Summary of calculated band gaps in crystals with the rock-salt structure

We calculated the band gaps of 6 crystals with the rock-salt structure with HSE06@PBE, using GPAW, and collect the results here. We took the structures as relaxed with rev-vdW-DF2 and did not relax them again. The column with the mean atomic mass needs no calculation, since it follows from the formula.

| crystal | band gap (eV) | mean atomic mass (u) |
|---|---|---|
| PbTe | 1.1 | 167.40 |
| PbO | 0.0 | 111.60 |
| BaO | 3.4 | 76.66 |
| SrO | 5.0 | 51.81 |
| ZnO | 2.6 | 40.69 |
| MgS | 3.9 | 28.18 |

- The band gap is largest for SrO, with 5.0 eV, and smallest for PbO, with 0.0 eV.
- The band gap and the mean atomic mass tend to move in opposite directions, so a larger band gap usually comes with a lower mean atomic mass.
- The trend does not hold for PbTe and PbO. With 1.1 eV against 0.0 eV, PbTe has the larger band gap, and still its mean atomic mass, at 167.40 u, is higher than that of PbO, at 111.60 u.